## Calculated effective electron mass and band gap of crystals that contain scandium

The effective electron mass and band gap of 8 crystals that contain scandium were calculated with LDA in VASP, and the results are collected in the following table. Prior to these calculations, all structures were relaxed with PBEsol. Band gaps calculated with LDA are usually smaller than measured ones. Calculations of this kind do not show whether all of these crystals can be made, and some of them exist only on paper.

| crystal | electron mass (mₑ) | band gap (eV) |
|---|---|---|
| Ba3Sc2O6 (I4/mmm) | 1.03 | 1.919 |
| ScInN2 (P-3m1) | 0.37 | 0.580 |
| YSc2In2N5 (P1) | 0.47 | 1.346 |
| ScInN2 (Fd-3m) | 0.29 | 1.609 |
| YScGa2O6 (P2_1/c) | 0.38 | 2.246 |
| ScTaO4 (Pnc2) | 1.34 | 3.507 |
| ScAlO3 (Imma) | 1.61 | 3.433 |
| MgSc2HfO6 (R3) | 2.10 | 4.492 |

A larger band gap is, for most entries, accompanied by a larger effective electron mass. ScInN2 (Fd-3m) and ScInN2 (P-3m1) run counter to this tendency. With 1.609 eV, ScInN2 (Fd-3m) has a larger band gap than ScInN2 (P-3m1) with 0.580 eV, but a smaller effective electron mass: 0.29 mₑ compared with 0.37 mₑ. The mean band gap is 1.178 eV for the 3 crystals that contain indium and 3.119 eV for all other crystals in the table.